## Volume per atom, density and formation energy across crystals that contain arsenic

We calculate the volume per atom, density and formation energy of 7 crystals that contain arsenic with PBEsol in VASP 6.6.1 and collect the values in the table below. The formula alone fixes the mean atomic mass, so it is not a calculated result.

\begin{tabular}{lrrrrr}
\hline
crystal & structure & mean atomic mass (u) & volume per atom (Å³) & density (g/cm³) & formation energy (eV/atom) \\
\hline
Ga3As2P & P3m1 & 65 & 21.769 & 4.958 & -0.326 \\
Al2In3As4N & R3m & 71 & 23.341 & 5.066 & -0.136 \\
Al2Ga4Sb3As3 & P3m1 & 77 & 25.707 & 4.968 & -0.211 \\
Al2SbAs & F-43m & 63 & 26.048 & 3.995 & -0.233 \\
Ga3InBiAs3 & Amm2 & 95 & 26.149 & 6.015 & -0.163 \\
GaIn3As4 & R3m & 89 & 26.875 & 5.513 & -0.206 \\
AlSbAs2 & P-4m2 & 75 & 27.424 & 4.520 & 0.079 \\
\hline
\end{tabular}

- The table shows a tendency for the density to increase with the mean atomic mass.
- Al2Ga4Sb3As3 breaks the pattern relative to Al2In3As4N. Its mean atomic mass is higher (77 u against 71 u), and still its density is lower (4.968 g/cm³ against 5.066 g/cm³).
- The density equals the mean atomic mass divided by the volume per atom. With the mass in u and the volume in Å³, multiplying by 1.6605 gives the density in g/cm³.